# Maximum zone-centre phonon frequency without LO shift, minimum optical phonon frequency and density of crystals that contain oxygen

For 9 crystals that contain oxygen, maximum zone-centre phonon frequency without LO shift, minimum optical phonon frequency and density were calculated with rigid-ion Morse using LAMMPS. The results are listed below.

```
crystal             max. phonon at Γ, no LO shift (cm⁻¹)  min. optical phonon at Γ (cm⁻¹)  density (g/cm³)
Ba3ZrSn2O9 (P-3m1)                                 844.5                              106              6.9
Ba2GeO4 (I4/mmm)                                   676.0                              102              6.7
Zr4GeO10 (Immm)                                    911.8                             -148              6.2
ZrO2 (rutile)                                      929.1                              146              5.3
BaSc2ZrO6 (R32)                                    850.5                             -232              5.2
TiZn2SiO6 (P4/mmm)                                 914.9                             -255              5.0
Ca2ZrO4 (I4/mmm)                                   978.0                              -99              3.8
Mg3Zr2O7 (I4/mmm)                                  946.0                             -194              3.8
SiO2 (P3_221)                                     1052.2                              166              2.6
```

Values of density range from 2.6 g/cm³ for SiO2 to 6.9 g/cm³ for Ba3ZrSn2O9. Density generally runs against maximum zone-centre phonon frequency without LO shift: crystals whose maximum zone-centre phonon frequency without LO shift is higher mostly have a lower density. Ba3ZrSn2O9 and Ba2GeO4 do not fit this pattern. Maximum zone-centre phonon frequency without LO shift is higher for Ba3ZrSn2O9 (844.5 cm⁻¹ against 676.0 cm⁻¹), while its density is higher (6.9 g/cm³ against 6.7 g/cm³). Of the crystals, 3 contain barium. Their density averages 6.3 g/cm³, against 4.5 g/cm³ for the remainder. Imaginary phonon frequencies appear in the table with a negative sign. One such frequency is enough to show that this form of the structure is not stable.